Calculated density of states near the Fermi level and work function for films that contain copper

The following table covers 18 films that contain copper. It shows their calculated density of states near the Fermi level and work function, obtained with r2SCAN in the unnamed code. Before these calculations, each structure had been relaxed with PBEsol.

| crystal | crystal structure | film | DOS within 0.2 eV of the Fermi level (states/eV per atom) | work function (eV) |
|---|---|---|---|---|
| CuAsS(001) | Pnma | 10.7 Å | 0.419 | 4.95 |
| Al2CoCu(110) | P4/mmm | 6.1 Å | 0.650 | 4.81 |
| AlCoCu(110) | I4mm | 10.0 Å | 0.575 | 4.79 |
| Ni2Cu3(10-11) | R-3m | 8.6 Å | 0.816 | 4.69 |
| CuAuSb(010) | Pmm2 | 14.7 Å | 0.319 | 4.67 |
| Cu3AuSn4(010) | C2/m | 8.4 Å | 0.429 | 4.59 |
| Al5Cu3Ru2(110) | C2/m | 7.9 Å | 0.335 | 4.54 |
| CoCu(11-20) | WC type | 4.9 Å | 0.534 | 4.44 |
| CoCu2Ag(11-20) | P3m1 | 6.5 Å | 0.464 | 4.38 |
| CoCu2Au3Sn6(10-10) | P-3m1 | 7.2 Å | 0.539 | 4.35 |
| Al4CuIr(100) | I422 | 12.1 Å | 0.367 | 4.35 |
| CuAu2Sn3(10-10) | P-3m1 | 7.4 Å | 0.533 | 4.31 |
| CoNiCu(100) | I4mm | 3.7 Å | 0.993 | 4.27 |
| Al3Cu2(010) | C2/m | 13.1 Å | 0.314 | 4.17 |
| CuAuSn8(010) | C222 | 11.6 Å | 0.454 | 4.12 |
| CoCuSi2(010) | Pmc2_1 | 16.9 Å | 0.397 | 3.97 |
| Hf2Cu(001) | I4/mmm | 5.5 Å | 2.087 | 3.84 |
| ScCuSi(10-10) | P-62m | 16.4 Å | 0.250 | 3.12 |

Of all the crystals here, CuAsS(001) has the largest work function, with 4.95 eV. The smallest work function is found for ScCuSi(10-10), with 3.12 eV. The work function does not follow the density of states near the Fermi level in any obvious way. Neither one rises or falls with the other across the table.